**Films that contain tin: electron affinity, ionisation energy and minimum direct gap**

The table lists 19 films that contain tin with their electron affinity, ionisation energy and minimum direct gap. We calculate all values with r2SCAN in VASP 6.6.1. Before these calculations we relax all structures with PBE.

```
crystal            crystal structure                              film  electron affinity (eV)  ionisation energy (eV)  minimum direct gap (eV)
BaSnF6(11-20)                    R-3                             7.6 Å                   3.805                    9.87                     6.06
Rb2SnF6(11-20)                 P-3m1                             9.3 Å                   2.888                    8.63                     5.75
SnSiO4(110)                 I4_1/amd                            11.6 Å                   6.003                    8.31                     2.31
HfSnO4(100)                  P-42_1m                             9.7 Å                   5.354                    8.22                     2.87
HfSn3O8(010)                    Cmmm                             6.9 Å                   5.851                    8.00                     2.14
Cs2SnI6(111)                   Fm-3m                             7.0 Å                   5.115                    6.06                     0.95
SnSe2(001)                     Fd-3m                            11.1 Å                   5.465                    5.92                     0.45
Si3Sn(11-20)                     R3m                   4.1 Å, H-capped                   2.977                    5.25                     2.27
GeSnTeS(010)                      Cm                             8.4 Å                   3.914                    4.92                     1.18
SnPb2SeS2(11-20)                P3m1                             4.3 Å                   3.156                    4.82                     1.81
Si2Ge2SnC(010)                    Cm                             7.4 Å                   4.383                    4.78                     0.52
SnPb4Se5(11-20)                 R-3m                             8.7 Å                   3.588                    4.75                     1.20
SnPbTeS(010)                      Cm                             8.8 Å                   3.546                    4.73                     1.31
Sn3Te2Se(11-20)                P-3m1                             8.9 Å                   3.933                    4.72                     0.83
Sn2Pb3SeS4(11-20)                R3m                             8.5 Å                   3.315                    4.63                     1.37
Sn3H(110)                          –  14 Å, H-capped, H at the surface                   4.436                    4.61                     0.18
SiSn(100)                       Pmm2                  14.9 Å, H-capped                   3.649                    4.59                     0.94
LuAuSn(110)             half-Heusler                             4.7 Å                   3.592                    3.91                     0.39
Mg2Sn(111)                         –           12 Å, Mg at the surface                   3.013                    3.46                     1.34
```

BaSnF6(11-20) has the highest ionisation energy in the table, at 9.87 eV. Mg2Sn(111) has the lowest, at 3.46 eV. The table shows a trend. The minimum direct gap is usually larger in crystals whose ionisation energy is higher.

Sn2Pb3SeS4(11-20) has an ionisation energy of 4.63 eV and a minimum direct gap of 1.37 eV. SnSe2(001) has a higher ionisation energy, 5.92 eV. Its minimum direct gap, 0.45 eV, is nonetheless smaller. This pair goes against the trend. The 3 crystals that contain oxygen have a mean ionisation energy of 8.18 eV. The others have a mean of 5.35 eV.